Computed effective hole mass and minimum direct gap of crystals of three elements

LDA calculations in VASP 6.6.1 gave the effective hole mass and minimum direct gap listed here for 11 crystals of three elements.

| crystal | structure | hole mass (mₑ) | minimum direct gap (eV) |
|---|---|---|---|
| LuTaO4 | P-4m2 | 1.28 | 2.807 |
| La3NbO7 | Cmcm | 2.06 | 2.994 |
| SrMg2N2 | P-3m1 | 0.44 | 2.034 |
| Li2CN2 | I4/mmm | 1.05 | 3.428 |
| Zn6TeSe5 | R3 | 0.25 | 1.153 |
| Sc2CdS4 | I-4 | 2.17 | 2.611 |
| Mg7ZnO8 | Cmmm | 1.77 | 4.309 |
| Be4CdTe5 | I-4m2 | 0.31 | 1.577 |
| ScPtSb | half-Heusler | 0.24 | 1.031 |
| Al3In2As5 | R3m | 0.14 | 0.571 |
| Ga3AlN4 | Pm | 0.60 | 2.604 |

A tendency showed between effective hole mass and minimum direct gap: the two mostly rose together. Sc2CdS4 and Li2CN2 did not fit the tendency. Sc2CdS4 had the larger effective hole mass, 2.17 mₑ against 1.05 mₑ, and still the smaller minimum direct gap, 2.611 eV against 3.428 eV.

In minimum direct gap, the table spanned 0.571 eV (Al3In2As5) to 4.309 eV (Mg7ZnO8). Of the crystals listed, 3 contain oxygen. Their mean minimum direct gap was 3.370 eV, that of the others 1.876 eV.